**Notes on longitudinal speed of sound and shear modulus of crystals that contain selenium**

This table holds the longitudinal speed of sound and shear modulus of 18 crystals that contain selenium, calculated with PBEsol in GPAW.

```
crystal          structure  longitudinal speed of sound (km/s)  shear modulus (GPa)
GeSe2                I-42d                               2.651                   11
Au2Se                Pn-3m                               2.680                    2
GaTlSe2             I4/mcm                               2.792                   17
HgSe              wurtzite                               2.946                   14
MgHgTeSe               R3m                               3.203                   14
Li2Ga2Te3Se           Fmm2                               3.329                   13
Pb6SeS5               C2/m                               3.603                   32
Mg3CdTe2SeS           Pmm2                               3.978                   14
MnSe             NiAs type                               3.982                   34
Zn2TeSe                R3m                               4.053                   26
LiGaSeS                 Cm                               4.112                   16
Ga4Ag2As2Se3S           C2                               4.283                   24
Ga2AgAsSeS          C222_1                               4.395                   25
MgSe           zinc blende                               4.550                   15
Zn4TeSeS2            P-42m                               4.582                   30
Sr2SeS              P4/mmm                               4.670                   32
MgZnSeS               P3m1                               4.870                   21
CaZrSeO2            P4/mmm                               6.505                   59
```

Of all entries, CaZrSeO2 comes out with the highest shear modulus (59 GPa). The lowest shear modulus is that of Au2Se, at 2 GPa. As a rule in this table, a higher longitudinal speed of sound goes together with a higher shear modulus. An exception is MgSe: its longitudinal speed of sound is higher than that of Pb6SeS5 (4.550 km/s against 3.603 km/s), yet its shear modulus is lower (15 GPa against 32 GPa).